# Crystals of space group Cm that contain carbon compared by Poisson's ratio and formation energy

Using the unnamed code, the Poisson's ratio and formation energy of 7 crystals of space group Cm that contain carbon were calculated with PBEsol. The results are set out in the table below.

```json
[
  {"crystal": "Si4GeSn2C5", "Poisson's ratio": 0.248, "formation energy (eV/atom)": 0.27},
  {"crystal": "TiW2CN2", "Poisson's ratio": 0.207, "formation energy (eV/atom)": -0.88},
  {"crystal": "CuAg2Se3C3N3", "Poisson's ratio": 0.385, "formation energy (eV/atom)": 0.36},
  {"crystal": "SiGe6Sn4C", "Poisson's ratio": 0.262, "formation energy (eV/atom)": 0.24},
  {"crystal": "TaW2CN2", "Poisson's ratio": 0.235, "formation energy (eV/atom)": -0.66},
  {"crystal": "Si2C", "Poisson's ratio": 0.240, "formation energy (eV/atom)": 0.22},
  {"crystal": "Si7Ge4C", "Poisson's ratio": 0.243, "formation energy (eV/atom)": 0.18}
]
```

The formation energy ranges from -0.88 eV/atom for TiW2CN2 to 0.36 eV/atom for CuAg2Se3C3N3. There is a tendency for Poisson's ratio and formation energy to go together: a higher Poisson's ratio generally comes with a higher formation energy. Not every pair fits, however. For SiGe6Sn4C and Si4GeSn2C5 the Poisson's ratio is 0.262 and 0.248, and the formation energy is 0.24 eV/atom and 0.27 eV/atom, so the higher Poisson's ratio here goes with the lower formation energy. The mean formation energy is 0.23 eV/atom for the 4 crystals that contain silicon and -0.39 eV/atom for the rest of the table.